### Volume per atom and formation energy across a set of crystals of space group I-4

We calculated the volume per atom and formation energy of 11 crystals of space group I-4 with PBE+D3(BJ), running the calculations in SIESTA. The table gathers the results. One column needs no calculation at all: the mean atomic mass comes straight from the formula.

```
crystal	volume per atom (Å³)	formation energy (eV/atom)	mean atomic mass (u)
SrLa4HgSe8	26.6	-1.87	105.40
CaLa4HgSe8	26.0	-1.85	102.01
La4MgHgSe8	25.7	-1.69	100.88
LiAlSi2N4	9.7	-1.41	18.27
AlAgSi2N4	10.6	-0.96	30.88
Al2CuAgSe4	23.3	-0.53	67.66
MgZnCd2Te4	32.9	-0.40	103.11
MgZnCdHgTe4	33.0	-0.36	114.14
MgZnHg2Te4	33.2	-0.32	125.16
Cu2ZnSnSe4	23.7	-0.26	78.38
In4Sb2AsP	31.3	-0.11	101.09
```

A crystal with a higher mean atomic mass will, more often than not, also have a larger volume per atom. SrLa4HgSe8 and MgZnCd2Te4 run against this tendency. SrLa4HgSe8 has the higher mean atomic mass of the two (105.40 u and 103.11 u), while its volume per atom is smaller (26.6 Å³ and 32.9 Å³).

A mean volume per atom of 14.5 Å³ for the 3 crystals that contain aluminium stands against 29.1 Å³ for all the others. The largest volume per atom belongs to MgZnHg2Te4 (33.2 Å³), the smallest to LiAlSi2N4 (9.7 Å³).

These calculations do not settle whether all of the crystals can be made. Some of them have so far only been studied on paper.